For 6 crystals that contain indium, the minimum direct gaps were computed with r2SCAN+SOC, using the unnamed plane-wave code. The results are given in the table. We took the structures as relaxed with HSE06 and did not relax them again. No calculation was needed for the mean atomic mass, since it follows from the formula.

```
crystal,mean atomic mass (u),minimum direct gap (eV)
ScInS2 (P6_3/mmc),55.97,1.67
ScInSe2 (R3m),79.43,1.23
Y3Sc2InN6 (C2/m),46.29,1.07
ZnInAsSe (R3m),83.52,0.47
InCdAgSe3 (Cm),95.34,0.20
InHgPSe (R3m),106.34,0.16
```

The minimum direct gap and the mean atomic mass tend to move in opposite directions here: a larger minimum direct gap usually comes with a lower mean atomic mass. ScInS2 and Y3Sc2InN6 go against this trend. ScInS2 has the larger minimum direct gap of the two (1.67 eV against 1.07 eV), yet its mean atomic mass (55.97 u) is higher than that of Y3Sc2InN6 (46.29 u). Averaged over the 3 crystals that contain scandium, the minimum direct gap is 1.32 eV. For the remaining crystals the mean is 0.28 eV. Of all the crystals listed, ScInS2 has the largest minimum direct gap, at 1.67 eV. The smallest value belongs to InHgPSe, at 0.16 eV.

A word of caution: calculations like these cannot show whether all of these crystals can be made, and a few of them exist only on paper.